The 10 sheets that contain tellurium in the table below were treated with HSE06 in VASP, and their calculated electron affinity, band gap and ionisation energy are listed. Structural relaxation had been performed separately, using r2SCAN+D3(BJ), before the properties were calculated.

```
crystal                       form  electron affinity (eV)  band gap (eV)  ionisation energy (eV)
WMoTeSe3                  2 layers                     3.5           1.44                     5.0
InTe       turned 180°, Te over Te                     3.7           1.86                     5.6
ThTe2I2               single layer                     3.7           2.25                     6.0
Sb2Te3                    3 layers                     4.3           0.57                     4.9
Sb6Te7Se2                 2 layers                     4.3           0.75                     5.1
Bi2Te2S               single layer                     4.4           1.46                     5.8
CrGeTe3                   2 layers                     4.4           0.90                     5.3
CrSiTe3                   2 layers                     4.4           0.93                     5.3
Sb2TeSe2      parallel, Se over Te                     4.6           0.90                     5.5
ThTe3                     2 layers                     4.7           1.26                     5.9
```

ThTe2I2 shows the highest ionisation energy (6.0 eV) and Sb2Te3 the lowest (4.9 eV). In general, the band gap tends to be larger where the ionisation energy is higher.

The comparison of Sb2TeSe2 with WMoTeSe3 runs counter to this trend. Although Sb2TeSe2 has the higher ionisation energy of the two (5.5 eV against 5.0 eV), its band gap is smaller (0.90 eV against 1.44 eV). ThTe3 also departs from the trend when compared with InTe, as it combines a higher ionisation energy (5.9 eV versus 5.6 eV) with a smaller band gap (1.26 eV versus 1.86 eV). Of the crystals in the table, 3 contain antimony. Their mean ionisation energy is 5.2 eV, whereas the remaining crystals average 5.6 eV.